# Bulk modulus and longitudinal speed of sound for a set of crystals of space group P3m1

The table below lists the bulk modulus and longitudinal speed of sound of 11 crystals of space group P3m1. All values were calculated with SevenNet-0 in SevenNet.

```
crystal     bulk modulus (GPa)  longitudinal speed of sound (km/s)
TiWC                       224                               5.798
MnCo9PtRu                  208                               5.103
AlGa3In2N6                 162                               6.604
ZnCdO2                     107                               4.852
Al4As3P                     74                               6.029
Al3SbAs2                    59                               4.877
Mg3TeS2                     43                               4.848
Hg3TeS2                     40                               2.665
Hg4TeSe3                    39                               2.560
In2SbP                      37                               3.217
Mg2HgTe2Se                  36                               3.233
```

There is a general tendency for a higher longitudinal speed of sound to go with a higher bulk modulus. Do not expect it to hold for every pair. A case that breaks the pattern is AlGa3In2N6. Its longitudinal speed of sound of 6.604 km/s is higher than the 5.798 km/s of TiWC, and yet its bulk modulus, at 162 GPa, is lower than the 224 GPa of TiWC. If you separate out the 3 crystals that contain mercury, their mean longitudinal speed of sound comes to 2.819 km/s. The remaining crystals have a mean of 5.166 km/s.